### Calculated band gap and mean nearest-neighbour distance of crystals that contain magnesium

The table below gives the band gap and mean nearest-neighbour distance of 11 crystals that contain magnesium, as calculated with PBE+D3(BJ) in SIESTA. The column with the mean atomic mass is given by the formula alone and is not a calculated result.

| crystal | structure | band gap (eV) | mean atomic mass (u) | mean nearest-neighbour distance (Å) |
|---|---|---|---|---|
| MgZnAl3GaO8 | R3m | 3.89 | 26.31 | 1.941 |
| Mg3As2O8 | P2_1/c | 3.46 | 26.98 | 1.798 |
| MgZnO2 | Cmmm | 2.05 | 30.42 | 1.963 |
| MgZn3O4 | Cm | 1.52 | 35.56 | 1.983 |
| Mg4CdS5 | R3m | 2.44 | 36.99 | 2.463 |
| MgZnCdS3 | Cmc2_1 | 2.14 | 49.71 | 2.417 |
| Mg4CdSe5 | R3m | 1.82 | 60.45 | 2.590 |
| MgZnSe2 | P-4m2 | 1.95 | 61.91 | 2.514 |
| MgZn2HgSe4 | Pmm2 | 0.95 | 83.94 | 2.495 |
| Mg4CdTe5 | R3m | 1.85 | 84.76 | 2.798 |
| Mg2HgTe2Se | P3m1 | 0.62 | 97.23 | 2.701 |

A tendency can be seen for the band gap to be smaller where the mean atomic mass is higher. This does not hold for MgZnSe2 and MgZn3O4. The mean atomic mass of MgZnSe2 is higher (61.91 u against 35.56 u), but its band gap is larger, at 1.95 eV against 1.52 eV. Another case of this kind is given by Mg4CdS5 and MgZnO2. The mean atomic mass of Mg4CdS5 is higher, at 36.99 u against 30.42 u, but the band gap of Mg4CdS5 is larger, with 2.44 eV compared with 2.05 eV for MgZnO2. The mean band gap is 1.33 eV among the 4 crystals that contain selenium and 2.48 eV among the others.